## Films with (11-20) faces compared by net spin moment per atom, work function and mean nearest-neighbour distance

Listed below are net spin moment per atom, work function and mean nearest-neighbour distance of 9 films with (11-20) faces. Every value was calculated with PBE using VASP.

| crystal | crystal structure | film | net moment per atom (μB) | work function (eV) | mean nearest-neighbour distance (Å) |
|---|---|---|---|---|---|
| Co2Ir(11-20) | CdI2 type | 5.3 Å | 1.337 | 4.742 | 2.3898 |
| MnFeSe2(11-20) | P-3m1 | 5.7 Å | 1.599 | 4.696 | 2.4006 |
| CoPd(11-20) | R-3m | 4.0 Å | 1.171 | 4.622 | 2.4762 |
| Ni(11-20) | hcp | 6.2 Å | 0.683 | 4.526 | 2.3947 |
| MnFeTe2(11-20) | P-3m1 | 6.2 Å | 1.601 | 4.489 | 2.5783 |
| Co2Pd(11-20) | CdI2 type | 5.3 Å | 1.323 | 4.448 | 2.4152 |
| MnSb(11-20) | NiAs type | 8.2 Å | 1.650 | 4.315 | 2.6969 |
| Mn2BiSb(11-20) | P-6m2 | 4.2 Å | 1.622 | 4.275 | 2.6787 |
| MgNiO2(11-20) | R-3m | 7.5 Å | 0.422 | 3.974 | 2.0316 |

Crystals with a larger mean nearest-neighbour distance mostly have a larger net spin moment per atom as well, though not without exceptions. Compare CoPd(11-20) with Co2Ir(11-20): CoPd(11-20) has the larger mean nearest-neighbour distance, 2.4762 Å against 2.3898 Å, and still its net spin moment per atom (1.171 μB) is smaller than that of Co2Ir(11-20) (1.337 μB). Taking the 4 crystals that contain manganese as one group, their mean net spin moment per atom is 1.618 μB, against 0.987 μB for the rest. With a mean nearest-neighbour distance of 2.4006 Å and 2.3947 Å, MnFeSe2(11-20) and Ni(11-20) are close, but their net spin moment per atom differs clearly, 1.599 μB against 0.683 μB. Of the crystals in the table, MnSb(11-20) has the largest net spin moment per atom, 1.650 μB, and MgNiO2(11-20) the smallest net spin moment per atom, 0.422 μB.